Results for crystals of space group R-3m: volume per atom, elastic constant C13 and elastic constant C12

For 11 crystals of space group R-3m, the volume per atom, elastic constant C13 and elastic constant C12 were calculated with PET-OMat-S using UPET 0.3.1, and the results are given below.

| crystal | volume per atom (Å³) | C13 (GPa) | C12 (GPa) |
|---|---|---|---|
| MoSn3S8 | 24.334 | 15.83 | 17 |
| NaInTe2 | 31.264 | 15.75 | 22 |
| Mg6BiAs3 | 25.607 | 33.88 | 29 |
| ZnFe6Si | 11.253 | 18.09 | 50 |
| MgSnN2 | 11.552 | 43.19 | 83 |
| Zn4CdFeAu2 | 15.910 | 66.81 | 85 |
| TiPtSi4 | 16.198 | 84.09 | 95 |
| Sc3AlN4 | 10.760 | 87.89 | 115 |
| Sc3GaN4 | 11.098 | 91.27 | 125 |
| CoPd6Pt | 15.049 | 99.93 | 145 |
| TaAlW2Mo4 | 16.021 | 160.99 | 176 |

- TaAlW2Mo4 had the highest elastic constant C12 in the table (176 GPa), and MoSn3S8 had the lowest elastic constant C12 (17 GPa).
- A higher elastic constant C12 generally went together with a higher elastic constant C13.
- NaInTe2 and MoSn3S8 did not follow this tendency. NaInTe2 had the higher elastic constant C12 of the two (22 GPa against 17 GPa), but its elastic constant C13 of 15.75 GPa was lower than the 15.83 GPa of MoSn3S8.